# Calculated volume per atom and density of crystals that contain tellurium

Using VASP 6.6.1 with r2SCAN+D3(BJ), volume per atom and density were computed for 10 crystals that contain tellurium, and these values make up the table below. The mean atomic mass is not a calculated result: it follows directly from the formula.

```
crystal       structure  volume per atom (Å³)  density (g/cm³)  mean atomic mass (u)
SnTe        zinc blende                  45.4             4.50                 123.2
BeTe        zinc blende                  22.3             5.09                  68.3
Te2Br      antifluorite                  32.0             5.79                 111.7
TiTe2         CdI2 type                  27.0             6.21                 101.0
Ge2Sb2Te5         P-3m1                  29.8             6.36                 114.1
SnTe          rock salt                  31.6             6.46                 123.2
NdTe          rock salt                  32.7             6.90                 135.9
MoTe2            P2_1/m                  25.7             7.57                 117.0
HgTe        zinc blende                  34.9             7.80                 164.1
PbTe          CsCl type                  31.1             8.95                 167.4
```

Density and mean atomic mass tend to move together here, a higher density mostly coming with a higher mean atomic mass. TiTe2 runs against this trend. Its density is higher than that of SnTe (zinc blende) (6.21 g/cm³ against 4.50 g/cm³), yet its mean atomic mass is lower (101.0 u against 123.2 u). Although its atoms are heavier, SnTe (zinc blende) is the less dense of the two. The reason is that they take up more room: the volume per atom is 45.4 Å³ for SnTe (zinc blende) against 27.0 Å³ for TiTe2, and density is the mean atomic mass divided by the volume per atom. Reading down the column, PbTe has the highest density, 8.95 g/cm³, and SnTe (zinc blende) the lowest, 4.50 g/cm³.